The change in volume per atom and substitution energy of aluminium-doped crystals

We calculated the change in volume per atom and substitution energy of 8 aluminium-doped crystals with MACE-MPA-0+D3(BJ) in MACE. The table reports the results.

| crystal | crystal structure | defect | change in volume (%) | substitution energy (eV) |
|---|---|---|---|---|
| SiC | R3m | Al-doped, −1% biaxial strain in the (111) plane, cell of 32 atoms | 0.470 | 0.76 |
| Si3Ge2SnN8 | Pm | Al-doped, cell of 42 atoms | 0.697 | 0.10 |
| ZnHgTeS | Pmm2 | Al-doped, cell of 32 atoms | 0.684 | -0.01 |
| Si3N4 | Fd-3m | Al-doped, cell of 28 atoms | -0.118 | -0.32 |
| Ga2CdSe4 | I-4 | Al-doped, cell of 35 atoms | -1.701 | -0.61 |
| Si3Ge3N8 | R3 | Al-doped, cell of 28 atoms | -0.672 | -1.87 |
| MgZn2O3 | R3 | Al-doped, cell of 24 atoms | -0.483 | -2.69 |
| ZnF2 | rutile | Al-doped, cell of 24 atoms | -0.727 | -3.49 |

As a rule, a larger change in volume per atom goes with a higher substitution energy, though the rule need not hold for every pair. One exception is Al-doped MgZn2O3. Its change in volume per atom of -0.483 % exceeds the -1.701 % of Al-doped Ga2CdSe4, but its substitution energy (-2.69 eV) is lower than that of Al-doped Ga2CdSe4 (-0.61 eV). A mean substitution energy of -2.06 eV holds for the 3 crystals that contain zinc. The rest have a mean of -0.39 eV.